Here are the effective electron mass, mean nearest-neighbour distance and effective hole mass of 10 crystals of space group P31m, as obtained from GFN1-xTB calculations with tblite 0.8.0.

```
crystal     electron mass (mₑ)  mean nearest-neighbour distance (Å)  hole mass (mₑ)
B6As2PN3                  0.56                               1.7239            0.31
B6AsP2N3                  0.65                               1.7134            0.34
B6P5N                     0.91                               1.8188            0.37
Si3Ge2PbC6                0.97                               1.9579            0.87
B6AsN5                    1.78                               1.6273            0.87
B6PN5                     1.63                               1.6164            0.88
Si5GeC6                   0.51                               1.9424            1.00
Si5SnC6                   0.61                               1.9307            1.06
Cu6Br5Cl                  0.33                               2.4546            2.37
Cu6BrCl5                  0.39                               2.3914            2.61
```

The extremes of the mean nearest-neighbour distance are Cu6Br5Cl at 2.4546 Å and B6PN5 at 1.6164 Å. There is a tendency for the mean nearest-neighbour distance to be smaller where the effective electron mass is larger. The trend breaks for Si3Ge2PbC6 and B6As2PN3. Although Si3Ge2PbC6 has the larger effective electron mass of the two (0.97 mₑ and 0.56 mₑ), its mean nearest-neighbour distance is larger, at 1.9579 Å against 1.7239 Å.